Calculated density and volume per atom for crystals of space group R-3m

What follows is a table of density and volume per atom for 7 crystals of space group R-3m, computed with PBE in GPAW 26.7.0. I should add that the mean atomic mass was not calculated in the runs. You get it from the formula alone.

| crystal | mean atomic mass (u) | density (g/cm³) | volume per atom (Å³) |
|---|---|---|---|
| Si3Ge3N8 | 29.6 | 5.2 | 9.37 |
| TiNbC2 | 41.2 | 6.4 | 10.72 |
| Nb7Ni6 | 77.1 | 8.8 | 14.52 |
| MnS | 43.5 | 4.3 | 16.89 |
| Na4BiSb3Se8 | 81.1 | 5.1 | 26.57 |
| SiSn | 73.4 | 4.4 | 27.74 |
| Cs2Rb2PCl | 83.9 | 2.9 | 48.49 |

On the whole, the volume per atom goes down as the density goes up: where the density is higher, the volume per atom is mostly smaller. The tendency does not hold for Nb7Ni6 and Si3Ge3N8. Although Nb7Ni6 has a higher density (8.8 g/cm³ against 5.2 g/cm³), its volume per atom (14.52 Å³) is larger than that of Si3Ge3N8 (9.37 Å³).

The reason Nb7Ni6 ends up denser than Si3Ge3N8, despite more room per atom, is the mass of its atoms. They average 77.1 u, while those of Si3Ge3N8 average 29.6 u. Density is simply mean atomic mass over volume per atom, and here the mass wins. Of the crystals in the table, Nb7Ni6 has the highest density (8.8 g/cm³) and Cs2Rb2PCl the lowest density (2.9 g/cm³).

The volumes from PBE are usually a little larger than measured, which puts the densities a little too low.